Calculated defect formation energy and maximum shift of a host atom for point defects in crystals that contain scandium

What follows is a table of 17 point defects in crystals that contain scandium, each given with its defect formation energy and maximum shift of a host atom. None of these figures was measured: they come from calculations with PBEsol, carried out in VASP.

```
crystal     crystal structure                                               defect  defect formation energy (eV)  max. shift of a host atom (Å)
YScAl2N4                 R-3m                         Sc vacancy, cell of 31 atoms                           9.4                           0.10
ScSn3                P6_3/mmc                         Sc vacancy, cell of 23 atoms                           1.5                           0.07
Sc3InN4                I4/mmm                  Sc-on-In antisite, cell of 32 atoms                          -4.8                           0.06
ScBiTe2Se                   –                  Bi vacancy, sheet, cell of 19 atoms                           1.6                           0.70
YSc2AlN4                  R3m           Sc vacancy (site 2 of 2), cell of 31 atoms                           9.7                           0.13
Sc2AlGaS6                  R3            S vacancy (site 2 of 2), cell of 29 atoms                           2.3                           0.95
ScTi2Pt9               P4/mmm                     B interstitial, cell of 25 atoms                           1.1                           0.14
Sc4Te3Se3                  C2           Te vacancy (site 1 of 2), cell of 29 atoms                           1.8                           1.21
ScInN2                   P2/m           Sc vacancy (site 2 of 2), cell of 23 atoms                           9.1                           0.14
Sc5Si3               P6_3/mcm                         Si vacancy, cell of 31 atoms                           1.0                           0.12
Y2ScAlN4                 P2/m     Al-on-Y antisite (site 2 of 2), cell of 32 atoms                           1.6                           0.17
ScBiSb2Te6                  –    Te vacancy (site 4 of 6), sheet, cell of 19 atoms                           1.9                           0.30
Sc2Ni2BiSb                R3m   Sb-on-Sc antisite (10-fold site), cell of 24 atoms                           3.0                           0.06
ScAl2GaN4                P3m1  N vacancy (next to 3 Ga and 1 Sc), cell of 31 atoms                           3.0                           0.16
Sc5GaN6                  C2/m            N vacancy (site 2 of 2), cell of 35 atoms                           3.1                           0.12
Sc2AlIn2N5               C2/m                  Al-on-In antisite, cell of 30 atoms                          -2.5                           0.21
ScAlGa2N4               P-42m                  Al-on-Sc antisite, cell of 32 atoms                           0.0                           0.14
```

Knowing the defect formation energy of one of these crystals says little about its maximum shift of a host atom. Separating out the 3 crystals that contain tellurium gives an average maximum shift of a host atom of 0.74 Å for this group and 0.18 Å for all others.